Calculated volume per atom and density of crystals that contain arsenic

We calculated the volume per atom and density of 6 crystals that contain arsenic with SevenNet-0, running SevenNet 0.13.0, and the values are set out in the table below.

| crystal | structure | volume per atom (Å³) | density (g/cm³) |
|---|---|---|---|
| Mg3AsN | Pm-3m | 15.3 | 3.52 |
| Ga3SbAs2 | Imm2 | 25.6 | 5.19 |
| Ga4As3N | I-42m | 20.5 | 5.25 |
| AlNi4As3 | P-6m2 | 14.3 | 7.06 |
| BaMnIrAs2 | I-4m2 | 21.9 | 8.11 |
| Ta2AsP | P-6m2 | 16.7 | 11.61 |

- The values of the density were scattered without a clear pattern when set against the volume per atom.
- The densities reported here were calculated by dividing the mean atomic mass, in u, by the volume per atom, in Å³, and multiplying by 1.6605 to arrive at g/cm³.
- The values of the volume per atom spanned the range between AlNi4As3, with 14.3 Å³, and Ga3SbAs2, with 25.6 Å³.